Calculated values of mean nearest-neighbour distance, formation energy and density for crystals that contain sulfur

Listed below are the mean nearest-neighbour distance, formation energy and density of 7 crystals that contain sulfur, each computed at the rev-vdW-DF2 level with VASP.

```
crystal	mean nearest-neighbour distance (Å)	formation energy (eV/atom)	density (g/cm³)
VCuP2S6 (C2)	2.129	-0.476	3.244
Ti2PtSe4S2 (P3m1)	2.494	-0.950	6.002
NbReSe3S (P3m1)	2.522	-0.565	7.458
Mo4TeSe5S2 (P3m1)	2.526	-0.692	6.599
Mo4Te3Se3S2 (Pm)	2.570	-0.487	6.774
Mo2Te3S (P3m1)	2.632	-0.405	7.231
ZrSn3Se4S4 (P3m1)	2.650	-0.673	5.042
```

Among these crystals, the formation energy reached its maximum of -0.405 eV/atom for Mo2Te3S and its minimum of -0.950 eV/atom for Ti2PtSe4S2. A comparison of the formation energy with the density revealed no systematic connection for these crystals.